The formation energy, density of states near the Fermi level and volume per atom of crystals that contain rhodium from calculation

The table lists the formation energy, density of states near the Fermi level and volume per atom of 13 crystals that contain rhodium. I calculated all values with PBE in CP2K.

\begin{tabular}{lrrrr}
\hline
crystal & structure & formation energy (eV/atom) & DOS within 0.2 eV of the Fermi level (states/eV per atom) & volume per atom (Å³) \\
\hline
Al3NiRhIr & P4mm & -0.8617 & 0.44 & 13.157 \\
LaRh2Ge2 & I4/mmm & -0.8606 & 0.56 & 19.227 \\
Al4Rh3 & I4/mmm & -0.8243 & 0.38 & 15.031 \\
Ti3AlRh4 & Im-3m & -0.7936 & 1.25 & 14.687 \\
LaRhGe3 & I4mm & -0.7217 & 0.33 & 20.601 \\
Al2CuRh & P4/mmm & -0.6395 & 0.31 & 13.531 \\
Al3RhN & Pm-3m & -0.4831 & 0.28 & 12.350 \\
Al3Rh & Cu3Au type & -0.4449 & 0.32 & 14.541 \\
TaRh6W & P4/mmm & -0.4112 & 0.57 & 14.634 \\
TiRh2W & P4/mmm & -0.3977 & 0.90 & 14.971 \\
RhSn & P6/mmm & -0.3351 & 0.33 & 20.336 \\
ZnRh2Ge3 & Fmm2 & -0.2667 & 0.47 & 16.214 \\
CoRh & P-3m1 & 0.0737 & 1.31 & 12.792 \\
\hline
\end{tabular}

I see no clear connection between the formation energy and the density of states near the Fermi level of these crystals. The formation energy is highest for CoRh (0.0737 eV/atom) and lowest for Al3NiRhIr (-0.8617 eV/atom).